The formation energy and minimum optical phonon frequency of crystals that contain oxygen

For 7 crystals that contain oxygen, the following table gives the formation energy and minimum optical phonon frequency. All values were calculated with PBE+D3, using CP2K.

```
crystal         formation energy (eV/atom)  min. optical phonon at Γ (cm⁻¹)
LuGa3O6 (Cm)                       -2.2653                            73.21
Ba2O3 (I4_1md)                     -2.1302                            43.37
Li3ClO (Pm-3m)                     -1.9691                           151.20
Li3BrO (Pm-3m)                     -1.8793                           166.49
Ca3PbO (Pm-3m)                     -1.6479                           101.31
SnO (P4/nmm)                       -1.2193                           106.57
Ge2CO2 (I-4m2)                     -0.6114                           168.14
```

- The highest formation energy in the table belongs to Ge2CO2, at -0.6114 eV/atom, and the lowest to LuGa3O6, at -2.2653 eV/atom.
- By and large, minimum optical phonon frequency and formation energy rise together in this table, with a higher minimum optical phonon frequency usually meaning a higher formation energy.
- Not every pair fits, however. For Li3ClO and Ca3PbO the minimum optical phonon frequency is 151.20 cm⁻¹ and 101.31 cm⁻¹, and the formation energy is -1.9691 eV/atom and -1.6479 eV/atom, so the higher minimum optical phonon frequency here goes with the lower formation energy.
- A similar departure is seen with Li3BrO and SnO. The minimum optical phonon frequency of Li3BrO is higher than that of SnO, 166.49 cm⁻¹ against 106.57 cm⁻¹, but its formation energy, -1.8793 eV/atom, is lower than that of SnO, which is -1.2193 eV/atom.
- Li3BrO and Ge2CO2 have nearly the same minimum optical phonon frequency (166.49 cm⁻¹ and 168.14 cm⁻¹), but clearly different formation energy (-1.8793 eV/atom and -0.6114 eV/atom).